## Table of surface energy and mean nearest-neighbour distance for films with (110) faces

Calculations with PET-OMat-S in UPET 0.3.1 give the surface energy and mean nearest-neighbour distance of the 12 films with (110) faces shown in the table.

| crystal | crystal structure | film | surface energy (J/m²) | mean nearest-neighbour distance (Å) |
|---|---|---|---|---|
| LiInAg2(110) | Heusler | 4.7 Å | 0.622 | 2.8173 |
| NbFeSb(110) | half-Heusler | 10.4 Å | 1.716 | 2.5008 |
| Mn3Si(110) | Fm-3m | 6.0 Å | 2.292 | 2.4305 |
| Ta3Mo3N4(110) | P4mm | 4.3 Å | 1.702 | 2.0872 |
| Al2NiRu(110) | P4/mmm | 4.2 Å | 1.962 | 2.4904 |
| Ta2NbC3(110) | I4/mmm | 9.0 Å | 1.159 | 2.1608 |
| CdSnAs2(110) | I-42d | 8.6 Å | 0.440 | 2.6384 |
| In4Au(110) | Ccce | 8.5 Å | 0.431 | 2.8808 |
| LuInCu2(110) | Heusler | 9.1 Å | 1.165 | 2.7884 |
| HgRu2Si(110) | P4/mmm | 6.2 Å | 1.421 | 2.5594 |
| Ag8Au(110) | I4/mmm | 12.2 Å | 0.811 | 2.9142 |
| Al7Co(110) | P2/m | 9.6 Å | 0.633 | 2.5413 |

A higher surface energy mostly goes with a smaller mean nearest-neighbour distance in this table. An exception: NbFeSb(110) has a higher surface energy than Ta2NbC3(110) (1.716 J/m² and 1.159 J/m²), but the mean nearest-neighbour distance of NbFeSb(110), 2.5008 Å, is larger than that of Ta2NbC3(110), 2.1608 Å. Reading down the surface energy column, the highest value is that of Mn3Si(110), 2.292 J/m², and the lowest value is that of In4Au(110), 0.431 J/m². Averaged over the 3 crystals that contain indium, the surface energy is 0.739 J/m², compared with 1.348 J/m² for the remaining crystals. Although the surface energy of Ta2NbC3(110) (1.159 J/m²) nearly equals that of LuInCu2(110) (1.165 J/m²), the mean nearest-neighbour distance differs clearly, 2.1608 Å for Ta2NbC3(110) and 2.7884 Å for LuInCu2(110).